Computed volume per atom, shear modulus and minimum optical phonon frequency of crystals of space group Imm2

For 10 crystals of space group Imm2, the volume per atom, shear modulus and minimum optical phonon frequency given below were computed with MACE at the MACE-MPA-0+D3(BJ) level.

```
crystal,volume per atom (Å³),shear modulus (GPa),min. optical phonon at Γ (cm⁻¹)
CdHg4Te4S,33.116,12,19.1
Mo2TeS3,19.466,37,23.5
Al3In2As4P,24.338,30,50.7
Mg3Zn4O7,12.018,42,58.0
Al2SeS2,22.199,24,59.7
Al2InSbAs2,26.129,25,60.1
Al4GaAs5,22.800,35,68.0
Zr3Ge3N8,12.120,63,74.0
Al3SbAs2,24.437,31,78.9
Al2BSbAs2,21.012,33,93.1
```

The highest shear modulus in the table, 63 GPa, belongs to Zr3Ge3N8, and the lowest, 12 GPa, to CdHg4Te4S. The data indicate an inverse tendency: where the shear modulus is higher, the volume per atom is mostly smaller. This tendency is not without exceptions. Although Al3SbAs2 has the higher shear modulus (31 GPa against 24 GPa for Al2SeS2), its volume per atom of 24.437 Å³ is larger than that of Al2SeS2, 22.199 Å³. The mean shear modulus is 24 GPa for the 3 crystals that contain sulfur and 37 GPa for all others.